For 9 films with (10-11) faces, this entry gives density of states near the Fermi level and work function as obtained from LDA calculations in VASP 6.6.1. Relaxed structures served as input, obtained beforehand with r2SCAN.

```
crystal        crystal structure    film  DOS within 0.2 eV of the Fermi level (states/eV per atom)  work function (eV)
Ba2N(10-11)                 R-3m   6.7 Å                                                      0.538                2.29
Sb3Te2(10-11)               R-3m  10.9 Å                                                      0.348                4.96
Zr3O2(10-11)                R-3c  13.8 Å                                                      0.509                3.19
Ag3Au2(10-11)               R-3m   9.9 Å                                                      0.313                4.99
NbB2(10-11)               P6/mmm  16.6 Å                                                      0.282                4.70
Ru(10-11)                    hcp   8.2 Å                                                      1.146                5.30
VB2(10-11)                P6/mmm   3.9 Å                                                      0.354                5.10
Ti(10-11)                    hcp  15.4 Å                                                      1.568                4.20
AlB2(10-11)               P6/mmm   6.1 Å                                                      0.289                4.72
```

Across these crystals, densities of states near the Fermi level and work functions vary without evident connection.